Crystals of space group P4/mmm that contain platinum and their calculated volume per atom and formation energy

Calculated values of the volume per atom and formation energy for 14 crystals of space group P4/mmm that contain platinum are summarized below. The calculations used PBEsol as implemented in VASP.

| crystal | volume per atom (Å³) | formation energy (eV/atom) |
|---|---|---|
| Cs2PtCl4 | 35.7 | -1.4183 |
| Al4CoNiPt2 | 13.0 | -0.7895 |
| Al2Pt8Te | 15.9 | -0.5331 |
| Al6CuPt | 15.0 | -0.3116 |
| Al9Ni2Pt | 14.2 | -0.2980 |
| Rb4NiPtH4 | 21.9 | -0.1104 |
| NiCu9Pt2 | 11.9 | -0.0776 |
| MnNi6Pt5 | 12.6 | -0.0643 |
| Cu2AgPt | 13.5 | -0.0592 |
| MnNi3Pt2 | 12.5 | -0.0420 |
| CoCu9Pt2 | 12.0 | -0.0218 |
| Fe13Pt3 | 12.2 | -0.0177 |
| NiCu4Ag2Pt | 13.0 | 0.0428 |
| MnCo6Pt | 11.1 | 0.0490 |

In general, the volume per atom is smaller where the formation energy is higher, with some exceptions. Compared with NiCu9Pt2, NiCu4Ag2Pt has a higher formation energy (0.0428 eV/atom versus -0.0776 eV/atom) but a volume per atom that is larger (13.0 Å³ versus 11.9 Å³), contrary to the general tendency. The volume per atom ranges from 11.1 Å³ for MnCo6Pt to 35.7 Å³ for Cs2PtCl4.